## Crystals that contain titanium compared by volume per atom and density

The rows hold 12 crystals that contain titanium. Their volume per atom and density are calculated values, obtained with PBE in VASP. The mean atomic mass was not computed. It is read off the chemical formula.

```
crystal              volume per atom (Å³)  density (g/cm³)  mean atomic mass (u)
TiW6 (Fmmm)                         16.16            16.89                 164.4
Ti2Cd (I4/mmm)                      18.45             6.24                  69.4
BaSrHfTiO6 (P4/nmm)                 13.65             6.66                  54.7
ZrTiNb2Si4 (Pmmn)                   16.15             5.62                  54.7
Ti2WMoSi8 (C222)                    13.87             5.99                  50.0
TiAg2MoO6 (P4/mmm)                  11.99             6.31                  45.6
K2Li2HfTiN4 (I-42m)                 16.52             3.76                  37.4
BaCaTi2O6 (Cmcm)                    12.34             4.97                  36.9
Ca2ZrTiO6 (P4mm)                    13.71             3.82                  31.5
Ti3VCN3 (Amm2)                       9.49             5.44                  31.1
TiSi2C3 (P3m1)                      11.38             3.41                  23.3
Mg2TiO4 (spinel)                    10.80             3.52                  22.9
```

Where the mean atomic mass is higher, the density is mostly higher too. One exception is K2Li2HfTiN4. Its mean atomic mass is higher than that of Ti3VCN3, 37.4 u against 31.1 u. Yet its density is lower, 3.76 g/cm³ against 5.44 g/cm³. Why is K2Li2HfTiN4 the less dense one? Its atoms occupy more volume, 16.52 Å³ against 9.49 Å³ for Ti3VCN3. That outweighs their greater mass, since density is mass over volume. ZrTiNb2Si4 and TiAg2MoO6 likewise go against the tendency. With 54.7 u, ZrTiNb2Si4 has the higher mean atomic mass of the two. TiAg2MoO6 has 45.6 u. Yet the density of ZrTiNb2Si4, 5.62 g/cm³, is lower than that of TiAg2MoO6, 6.31 g/cm³. ZrTiNb2Si4 has heavier atoms than TiAg2MoO6 and is still less dense. The larger volume per atom of ZrTiNb2Si4 accounts for this: 16.15 Å³ against 11.99 Å³. No crystal in the table exceeds TiW6 in density, at 16.89 g/cm³. None falls below TiSi2C3, at 3.41 g/cm³.